### Crystals of space group P-6m2: transverse speed of sound, elastic constant C33 and elastic constant C44

For 10 crystals of space group P-6m2, transverse speed of sound, elastic constant C33 and elastic constant C44 were calculated with PET-OMat-S using UPET. The results are tabulated below. Unlike the other columns, the mean atomic mass comes from the formula alone.

| crystal | transverse speed of sound (km/s) | mean atomic mass (u) | C33 (GPa) | C44 (GPa) |
|---|---|---|---|---|
| CoNi2Pd | 2.7 | 70.68 | 325.8 | 53 |
| Ta2Nb2CrN5 | 4.1 | 66.97 | 733.0 | 131 |
| TaCrN2 | 3.9 | 65.24 | 718.1 | 134 |
| TaNbCo12Mo2 | 3.3 | 73.31 | 420.3 | 103 |
| Co3Ge2 | 2.7 | 64.41 | 294.3 | 53 |
| Co2SeS | 2.2 | 57.22 | 173.8 | 21 |
| Fe2CoPd | 1.9 | 69.26 | 265.3 | 28 |
| ScV2BrN2 | 4.1 | 42.46 | 366.4 | 63 |
| Ta4Cr3WN8 | 3.7 | 73.48 | 663.0 | 124 |
| SrMgGe | 2.2 | 61.52 | 28.1 | 17 |

Where the transverse speed of sound is higher, the elastic constant C33 is mostly higher as well. An exception: the transverse speed of sound of ScV2BrN2 is higher than that of Ta4Cr3WN8 (4.1 km/s against 3.7 km/s), whereas its elastic constant C33 is lower (366.4 GPa against 663.0 GPa). Of the crystals listed, 4 contain nitrogen. Their mean transverse speed of sound is 3.9 km/s, compared with 2.5 km/s for the others.